### Exercise: comparing elastic constant C44, transverse speed of sound, volume per atom and formation energy across crystals that contain nitrogen

Let us work through a set of 19 crystals that contain nitrogen. Their elastic constant C44, transverse speed of sound, volume per atom and formation energy were calculated with SevenNet at the SevenNet-0+D3(BJ) level and are listed below.

```
crystal               C44 (GPa)  transverse speed of sound (km/s)  volume per atom (Å³)  formation energy (eV/atom)
SiGe5N8 (F-43m)          189.38                              4.78                  9.76                      -0.283
HfSi5N8 (F-43m)          144.30                              4.34                  9.16                      -1.111
ScAl6InN8 (R-3m)         140.55                              5.27                  9.09                      -1.217
Sc4AlN5 (R-3m)           121.83                              5.18                 10.54                      -1.947
ZrSi5N8 (F-43m)          115.98                              4.47                  9.26                      -1.053
YScAlN3 (P3m1)           114.59                              4.39                 11.34                      -1.654
AlN (wurtzite)            99.14                              5.57                 10.40                      -1.545
BaTaNO2 (P4mm)            97.01                              3.29                 14.11                      -2.450
GaAlN2 (P3m1)             92.37                              4.60                 10.94                      -1.083
YScGaN3 (P3m1)            91.62                              3.57                 11.75                      -1.334
ScAlInN3 (P3m1)           89.20                              3.81                 10.78                      -1.013
Hf5SiN8 (F-43m)           86.37                              3.05                 12.20                      -1.659
YSc3Al4In4N12 (P3m1)      86.23                              3.60                 11.09                      -0.976
ScGa6InN8 (R-3m)          85.74                              3.46                 10.14                      -0.404
Y6ScInN8 (R-3m)           81.72                              3.71                 13.86                      -1.638
AlGa4N5 (R3m)             77.80                              4.05                 11.29                      -0.798
Y2ScInN4 (R3m)            77.42                              3.58                 13.16                      -1.416
GaInN2 (P3m1)             54.90                              3.11                 13.58                      -0.247
Sn3N4 (P6_3/m)            20.85                              2.21                 17.03                       0.144
```

If we sort by transverse speed of sound, AlN comes out on top with 5.57 km/s and Sn3N4 ends up last with 2.21 km/s. Now compare volume per atom with transverse speed of sound. On the whole, the crystals with a larger volume per atom are the ones whose transverse speed of sound is lower. Compare YScAlN3 and ScGa6InN8. YScAlN3 has the larger volume per atom, 11.34 Å³ against 10.14 Å³. But its transverse speed of sound, 4.39 km/s, is higher than the 3.46 km/s of ScGa6InN8. If we pick out the 8 crystals that contain aluminium, their mean transverse speed of sound is 4.56 km/s, compared with 3.60 km/s for the remaining ones.